Calculated values of refractive index, elastic constant C11 and static permittivity for crystals of space group I-42d

I computed the refractive index, elastic constant C11 and static permittivity of 7 crystals of space group I-42d at the r2SCAN level with the unnamed plane-wave code, and the table below summarizes the values.

| crystal | long-wavelength refractive index | C11 (GPa) | static relative permittivity |
|---|---|---|---|
| ZnSiAs2 | 3.315 | 122.38 | 12.62 |
| ZnGeP2 | 3.248 | 135.61 | 12.19 |
| ZnSiP2 | 3.080 | 149.40 | 11.22 |
| MgSiAs2 | 2.948 | 106.01 | 10.83 |
| AlCuSe2 | 2.637 | 97.73 | 8.86 |
| Si2PbN4 | 2.575 | 314.43 | 15.27 |
| SiO2 | 1.466 | 89.45 | 3.77 |

In general, the elastic constant C11 is higher where the static permittivity is higher, though not in every case. For ZnSiAs2 and ZnSiP2, the trend is reversed: ZnSiAs2 has the higher static permittivity of the two (12.62 and 11.22), but the elastic constant C11 of ZnSiAs2 (122.38 GPa) is lower than that of ZnSiP2 (149.40 GPa). I obtain the highest elastic constant C11 for Si2PbN4, with 314.43 GPa, and the lowest for SiO2, with 89.45 GPa.